The density and minimum direct gap given here for 15 crystals of four elements are results of PBEsol calculations run in VASP.

```json
[
  {"crystal": "Al5InAs2P4", "structure": "Cm", "density (g/cm³)": 3.3, "minimum direct gap (eV)": 1.71},
  {"crystal": "KLaHfO4", "structure": "P4/nmm", "density (g/cm³)": 6.5, "minimum direct gap (eV)": 3.51},
  {"crystal": "YAlGa2N4", "structure": "R3m", "density (g/cm³)": 6.2, "minimum direct gap (eV)": 1.35},
  {"crystal": "Ba2LaTaO6", "structure": "R-3", "density (g/cm³)": 7.2, "minimum direct gap (eV)": 3.78},
  {"crystal": "Al2InSbAs2", "structure": "I-4m2", "density (g/cm³)": 4.6, "minimum direct gap (eV)": 0.62},
  {"crystal": "Cd10TeSe8S", "structure": "Cm", "density (g/cm³)": 5.6, "minimum direct gap (eV)": 0.29},
  {"crystal": "Zn2Sn2SeS3", "structure": "P3m1", "density (g/cm³)": 4.4, "minimum direct gap (eV)": 1.24},
  {"crystal": "Al2GaIn3N6", "structure": "P31m", "density (g/cm³)": 5.8, "minimum direct gap (eV)": 0.76},
  {"crystal": "YSc3AlN5", "structure": "Imm2", "density (g/cm³)": 4.7, "minimum direct gap (eV)": 0.69},
  {"crystal": "HfSi4GeN8", "structure": "F-43m", "density (g/cm³)": 6.0, "minimum direct gap (eV)": 3.19},
  {"crystal": "K2HBrO", "structure": "P2_1/m", "density (g/cm³)": 2.6, "minimum direct gap (eV)": 3.59},
  {"crystal": "KLiBi2O6", "structure": "R32", "density (g/cm³)": 6.8, "minimum direct gap (eV)": 0.27},
  {"crystal": "MgZr2PbS6", "structure": "Pmm2", "density (g/cm³)": 3.7, "minimum direct gap (eV)": 1.67},
  {"crystal": "InCuSi2O6", "structure": "C2/c", "density (g/cm³)": 3.8, "minimum direct gap (eV)": 1.45},
  {"crystal": "AlGaAu2S4", "structure": "I-4", "density (g/cm³)": 6.3, "minimum direct gap (eV)": 0.32}
]
```

In this set, the density does not follow the minimum direct gap in any clear way. Averaged over the 5 crystals that contain oxygen, the minimum direct gap is 2.52 eV. The remaining crystals average 1.18 eV.